The table lists change in volume per atom and distance to the site's neighbours for 9 point defects in crystals that contain tantalum, all calculated with CHGNet 0.3.0+D3(BJ) in the chgnet package.

| crystal | crystal structure | defect | change in volume (%) | mean distance to neighbours (Å) |
|---|---|---|---|---|
| Y3TaO7 | Cmcm | 8.33% Zr | -1.1 | 2.3740 |
| Ba4Ta2O9 | P6_3/m | Ti-doped, cell of 30 atoms | -0.8 | 1.8577 |
| ScTaO4 | I4_1md | Ti-doped, cell of 36 atoms | -0.6 | 1.9986 |
| Li2TaNbO6 | R3 | Ti-doped, cell of 40 atoms | -0.3 | 1.9973 |
| TaVO5 | Pmm2 | 5% N | 0.4 | 1.6021 |
| LaYTa2O8 | P2 | Zr-doped, cell of 24 atoms | 1.2 | 2.1551 |
| Ta3VO10 | Amm2 | 10% N | 2.4 | 1.9596 |
| Ta2O5 | Pmmn | 25% Hf | 2.9 | 2.0686 |
| Sr2TaAlO6 | Fm-3m | 8.33% S | 8.3 | 2.3574 |

Plotted against the distance to the site's neighbours, the change in volume per atom would show no clear pattern for these entries. The largest change in volume per atom in the table is that of Sr2TaAlO6 with 8.33% S (8.3 %), the smallest that of Y3TaO7 with 8.33% Zr (-1.1 %).